For 10 point defects in crystals that contain cadmium, I calculated the change in volume per atom, substitution energy and distance to the site's neighbours with SevenNet-0 as implemented in SevenNet. The results are collected in the following table.

| crystal | crystal structure | defect | change in volume (%) | substitution energy (eV) | mean distance to neighbours (Å) |
|---|---|---|---|---|---|
| AlInCdO4 | Imma | Ga-doped, cell of 28 atoms | −1.60 | −0.6 | 1.975 |
| CsCdF3 | cubic perovskite | Rb-doped, cell of 40 atoms | −0.50 | 0.0 | 3.192 |
| CdSiP2 | I-42d | Mn-doped, cell of 40 atoms | −0.83 | 0.2 | 2.439 |
| ZnCdTeSe | R3m | Ga-doped, cell of 28 atoms | −1.21 | 0.2 | 2.565 |
| Sc6InCd | P-6m2 | Hg-doped, cell of 48 atoms | −0.24 | 0.3 | 3.174 |
| CdTe | wurtzite | V-doped, cell of 36 atoms | −1.22 | 0.9 | 2.670 |
| BeCd2Te3 | P3m1 | Bi-doped, cell of 24 atoms | 0.99 | 1.4 | 2.768 |
| Zn2CdS3 | I-4m2 | As-doped, cell of 30 atoms | 1.06 | 1.8 | 2.500 |
| Cd2SnO4 | Pbam | Bi-doped, cell of 28 atoms | 2.26 | 2.4 | 2.225 |
| ZnCdO2 | P3m1 | N-doped, cell of 32 atoms | 0.25 | 4.3 | 2.028 |

Bi-doped Cd2SnO4 has the largest change in volume per atom in the table, at 2.26 %, while the smallest change in volume per atom, −1.60 %, belongs to Ga-doped AlInCdO4. There is a general tendency for the substitution energy to be higher when the change in volume per atom is larger. For Rb-doped CsCdF3 and V-doped CdTe, the trend is reversed: Rb-doped CsCdF3 has the larger change in volume per atom of the two (−0.50 % and −1.22 %), but the substitution energy of Rb-doped CsCdF3 (0.0 eV) is lower than that of V-doped CdTe (0.9 eV). Likewise, As-doped Zn2CdS3 does not follow the trend when compared with N-doped ZnCdO2. With a change in volume per atom of 1.06 %, As-doped Zn2CdS3 exceeds the 0.25 % of N-doped ZnCdO2, while its substitution energy (1.8 eV) is lower than the 4.3 eV found for N-doped ZnCdO2.

All defects considered here are neutral. I give their energies for atoms exchanged with the pure elements.